## Calculated electron affinity and minimum direct gap of films with (110) faces that contain sulfur

For 10 films with (110) faces that contain sulfur, the table shows electron affinity and minimum direct gap. These are results of PBEsol calculations run in Quantum ESPRESSO.

```
crystal        crystal structure                     film  electron affinity (eV)  minimum direct gap (eV)
NiS2(110)                   Pa-3                    3.9 Å                   5.314                      0.2
Hg2SeS(110)               Pmc2_1                    7.4 Å                   4.816                      0.6
TiSnS4(110)                 Imma                    7.5 Å                   5.515                      0.6
Pb3TeSeS(110)               I4mm                    9.3 Å                   3.777                      0.7
Pb5Se4S(110)              I4/mmm                    9.1 Å                   3.764                      0.7
Mg3Te2S(110)                   –   12 Å, S at the surface                   3.767                      0.8
SnS(110)                    Pnma                    3.8 Å                   4.294                      1.0
Pb3SeS2(110)              I4/mmm                    6.0 Å                   3.011                      1.4
Ba3Sr2S5(110)                  –  11 Å, Sr at the surface                   2.540                      1.6
Li2S(110)           antifluorite                   16.0 Å                   2.013                      3.4
```

The smallest minimum direct gap is that of NiS2(110), 0.2 eV. The largest is that of Li2S(110), 3.4 eV. Broadly, as the minimum direct gap rises here, the electron affinity falls. Not every pair follows the tendency. SnS(110) has a larger minimum direct gap than Pb5Se4S(110) (1.0 eV and 0.7 eV), but its electron affinity is larger (4.294 eV and 3.764 eV).